### Table of density and volume per atom: crystals that contain hafnium

I computed the density and volume per atom for 11 crystals that contain hafnium with PBEsol, using VASP, and collect the results in the following table. Unlike the other columns, the mean atomic mass comes from the formula and not from any calculation.

| crystal | structure | density (g/cm³) | mean atomic mass (u) | volume per atom (Å³) |
|---|---|---|---|---|
| HfTiH4 | P4/nmm | 8.3 | 38.40 | 7.725 |
| HfGe2SnO8 | I-4 | 7.7 | 47.54 | 10.305 |
| HfTiCN | R3m | 9.8 | 63.09 | 10.738 |
| HfTaPb2O6 | P4/mmm | 10.7 | 86.98 | 13.552 |
| Hf7NbN8 | C2/m | 13.4 | 90.90 | 11.224 |
| Hf8B3NO4 | R-3m | 13.0 | 96.15 | 12.276 |
| HfTaN2 | P3m1 | 11.8 | 96.86 | 13.603 |
| ZrHf3Se8 | P-4m2 | 7.6 | 104.87 | 22.989 |
| ZrHf3Se8 | Pmm2 | 7.6 | 104.87 | 22.991 |
| HfRu3 | Cu3Au type | 13.5 | 120.42 | 14.803 |
| Hf3O | P312 | 13.7 | 137.87 | 16.676 |

Crystals with a higher mean atomic mass mostly have a larger volume per atom as well. I note an exception in Hf3O and ZrHf3Se8 (Pmm2): Hf3O has the higher mean atomic mass (137.87 u, against 104.87 u for ZrHf3Se8 (Pmm2)), while its volume per atom of 16.676 Å³ is smaller than the 22.991 Å³ of ZrHf3Se8 (Pmm2). In this table ZrHf3Se8 (Pmm2) has the largest volume per atom, 22.991 Å³, and HfTiH4 the smallest, 7.725 Å³.